# Calculated maximum gap near the Fermi level and maximum atomic spin moment of point defects in crystals that contain fluorine

Calculated with r2SCAN in GPAW, the maximum gap near the Fermi level and maximum atomic spin moment of 8 point defects in crystals that contain fluorine are collected in the table below.

| crystal | crystal structure | defect | max. gap near the Fermi level (eV) | max. spin moment of an atom (μB) |
|---|---|---|---|---|
| KMgF3 | cubic perovskite | 25% Cu | 4.80 | 0.800 |
| SrF2 | fluorite | In-doped, cell of 24 atoms | 4.08 | 0.371 |
| BaClF | P4/nmm | F vacancy, cell of 23 atoms | 4.48 | 0.029 |
| Y2PF3 | Cmmm | Si-doped, cell of 24 atoms | 0.99 | 0.217 |
| BaIF | P4/nmm | I vacancy, cell of 23 atoms | 3.39 | 0.014 |
| CsF | rock salt | F interstitial, cell of 33 atoms | 6.20 | 0.207 |
| MnNiF6 | R-3 | Ni vacancy, cell of 31 atoms | 2.08 | 2.842 |
| Cs2PtF6 | P-3m1 | 16.7% Sr | 2.45 | 0.231 |

Maximum gap near the Fermi level ranges from 0.99 eV for Si-doped Y2PF3 up to 6.20 eV for the F interstitial in CsF. Sorting by maximum gap near the Fermi level does not bring the maximum atomic spin moments into any recognisable pattern.